Barium-doped crystals: change in volume per atom, maximum atomic spin moment and distance to the site's neighbours

For 13 barium-doped crystals, the change in volume per atom, maximum atomic spin moment and distance to the site's neighbours were calculated with PBEsol in VASP and collected in the table below.

\begin{tabular}{lrrrrr}
\hline
crystal & crystal structure & defect & change in volume (\%) & max. spin moment of an atom (μB) & mean distance to neighbours (Å) \\
\hline
RbMo3Te3 & P6\_3/m & Ba-doped, cell of 28 atoms & -2.834 & 0.07 & 3.62 \\
Rb2ZnNiCl6 & P-3m1 & Ba-doped, cell of 30 atoms & -2.637 & 1.27 & 3.41 \\
CsFe2SiAs & I4mm & Ba-doped, cell of 25 atoms & -2.229 & 1.41 & 3.57 \\
KBrO4 & I4\_1/a & Ba-doped, cell of 24 atoms & 0.028 & 0.31 & 2.78 \\
NaLaScNbO6 & C2/m & Ba-doped, cell of 40 atoms & 1.132 & 0.15 & 2.73 \\
Sr2NiTeO6 & I4/m & Ba-doped, cell of 30 atoms & 1.229 & 1.54 & 2.73 \\
KLaO2 & R-3m & Ba-doped, cell of 28 atoms & 1.330 & 0.09 & 2.63 \\
LaMg2TaO6 & R-3 & Ba-doped, cell of 40 atoms & 1.667 & 0.08 & 2.60 \\
LiLa4AuO8 & Cmmm & Ba-doped, cell of 28 atoms & 2.421 & 0.06 & 2.56 \\
Cs2YAgCl6 & Fm-3m & Ba-doped, cell of 40 atoms & 2.851 & 0.15 & 2.93 \\
HfSiO4 & I4\_1/amd & Ba-doped, cell of 48 atoms & 4.202 & 0.17 & 2.46 \\
LiTaO3 & R3c & Ba-doped, cell of 40 atoms & 4.460 & 0.48 & 2.44 \\
Y2TaNbO8 & C2 & Ba-doped, cell of 24 atoms & 5.879 & 0.14 & 2.58 \\
\hline
\end{tabular}

Across these crystals, the maximum atomic spin moment and the distance to the site's neighbours varied without any clear relation to each other. Of the crystals in the table, 4 contain lanthanum. Their mean maximum atomic spin moment was 0.10 μB, against 0.62 μB for the others.